The table below lists the electron affinity, ionisation energy and band gap of 10 films with (110) faces, calculated with PBE0@PBE in GPAW 26.7.0. The crystal structures were relaxed beforehand with r2SCAN, a different method from the one used for these values.

| crystal | crystal structure | film | electron affinity (eV) | ionisation energy (eV) | band gap (eV) |
|---|---|---|---|---|---|
| SiO2(110) | I-42d | 10.6 Å | 3.4 | 9.90 | 6.5 |
| SiGeO4(110) | C222_1 | 10.0 Å | 3.3 | 9.75 | 6.5 |
| ZrSiO4(110) | I4_1/amd | 4.7 Å | 2.7 | 9.39 | 6.7 |
| Li3ICl2(110) | I4/mmm | 8.2 Å | 1.0 | 7.59 | 6.6 |
| ZnS(110) | zinc blende | 7.6 Å | 2.9 | 7.28 | 4.4 |
| HfSnS4(110) | Imma | 10.3 Å | 4.5 | 7.23 | 2.7 |
| AgGaS2(110) | I-42d | 6.1 Å | 3.4 | 7.16 | 3.8 |
| H4BrN(110) | P-43m | 14.0 Å | 1.1 | 6.82 | 5.7 |
| CdSe(110) | zinc blende | 8.6 Å | 3.8 | 6.67 | 2.8 |
| AlAs(110) | zinc blende | 12.1 Å | 3.8 | 6.10 | 2.3 |

The largest band gap belongs to ZrSiO4(110), at 6.7 eV. The smallest belongs to AlAs(110), at 2.3 eV. In most cases, the crystal with the larger band gap has the smaller electron affinity.

Against the tendency, the electron affinity of SiO2(110) is larger than that of ZnS(110) (3.4 eV against 2.9 eV), even though SiO2(110) has the larger band gap (6.5 eV against 4.4 eV). The band gap barely separates SiO2(110) and Li3ICl2(110), at 6.5 eV and 6.6 eV. The electron affinity does: 3.4 eV against 1.0 eV. For the 3 entries that contain silicon, the band gap averages 6.6 eV. The remaining entries average 4.0 eV.